For each of 17 bromine-doped crystals, the workflow calculated the substitution energy, distance to the site's neighbours and change in volume per atom with SevenNet-l3i5+D3(BJ), using SevenNet. The results are collected in the following table.

```
crystal     crystal structure                                                                 defect  substitution energy (eV)  mean distance to neighbours (Å)  change in volume (%)
SrTiO3       cubic perovskite                                             Br-doped, cell of 40 atoms                      5.33                             2.30                 4.092
MoS2                 P6_3/mmc  Br-doped, +0.75% biaxial strain in the (0001) plane, cell of 24 atoms                      0.62                             2.57                 0.945
W3MoS8                   Pmm2                                             Br-doped, cell of 24 atoms                      0.84                             2.59                 1.095
Mo2Te3Se                 P3m1                                             Br-doped, cell of 24 atoms                      0.29                             2.63                 0.962
Ga8Se5S3                   Cm                                             Br-doped, cell of 32 atoms                      0.19                             2.65                 1.349
Ga3InTeSe3               P3m1  Br-doped, −0.75% biaxial strain in the (0001) plane, cell of 32 atoms                     −0.62                             2.67                −0.239
AlPS4                    P222                                             Br-doped, cell of 24 atoms                      0.16                             2.69                 2.385
GaSe                 P6_3/mmc   Br-doped, +2.4% biaxial strain in the (0001) plane, cell of 32 atoms                     −0.07                             2.71                 0.644
ZnSe2                    Pa-3                                             Br-doped, cell of 24 atoms                     −0.17                             2.72                 0.698
Ga3InS4                  P3m1                                             Br-doped, cell of 32 atoms                     −0.27                             2.76                 1.070
GaTe                    P-6m2                                             Br-doped, cell of 32 atoms                     −0.28                             2.77                 0.342
CuInS2                  P-4m2                                             Br-doped, cell of 32 atoms                      0.63                             2.78                 1.995
CaCl2                    R-3m                                             Br-doped, cell of 48 atoms                      0.41                             2.89                 0.665
ZrHfSnSe6                P3m1                                             Br-doped, cell of 36 atoms                     −0.85                             2.90                 0.849
SnSeS                    P3m1                                             Br-doped, cell of 27 atoms                     −0.69                             2.90                 3.071
Sb2Te2S                   R3m                                             Br-doped, cell of 35 atoms                     −0.55                             3.07                 2.423
BaIF                   P4/nmm                                             Br-doped, cell of 24 atoms                     −0.47                             3.94                −1.234
```

Comparing the columns shows that a lower substitution energy mostly accompanies a larger distance to the site's neighbours, even if the pattern has exceptions. The comparison between Br-doped CaCl2 and Br-doped Ga3InTeSe3 departs from this pattern, since Br-doped CaCl2 has the larger distance to the site's neighbours, 2.89 Å against 2.67 Å, while its substitution energy is higher, 0.41 eV against −0.62 eV.

The defects are neutral, and their energies refer to atoms exchanged with the pure elements.